## Computed density of states near the Fermi level and Fermi velocity for a set of crystals of space group F-43m

For 7 crystals of space group F-43m, the table reports density of states near the Fermi level and Fermi velocity as obtained from calculations with WC. These calculations were carried out in FLEUR MaX-R8.1. Before these calculations, all structures had been relaxed with PBEsol. The mean atomic mass is not a calculated result. It follows directly from the chemical formula.

| crystal | mean atomic mass (u) | DOS within 0.2 eV of the Fermi level (states/eV per atom) | mean Fermi velocity (×10⁵ m/s) |
|---|---|---|---|
| AlNiRhRu | 72.4 | 1.33 | 2.181 |
| AlCoNiRu | 61.4 | 1.03 | 1.911 |
| Cu2AuBi | 133.3 | 0.47 | 7.333 |
| InCuAgPd | 98.2 | 0.33 | 11.104 |
| Li2AlAg | 37.2 | 0.32 | 9.953 |
| InCu2Au | 109.7 | 0.27 | 12.693 |
| Li2AgSn | 60.1 | 0.26 | 10.195 |

In most cases, a higher Fermi velocity goes with a lower density of states near the Fermi level. AlNiRhRu runs against this tendency when compared with AlCoNiRu. Its Fermi velocity is higher, with 2.181 ×10⁵ m/s as opposed to 1.911 ×10⁵ m/s. Its density of states near the Fermi level, however, is higher, with 1.33 states/eV per atom as opposed to 1.03 states/eV per atom.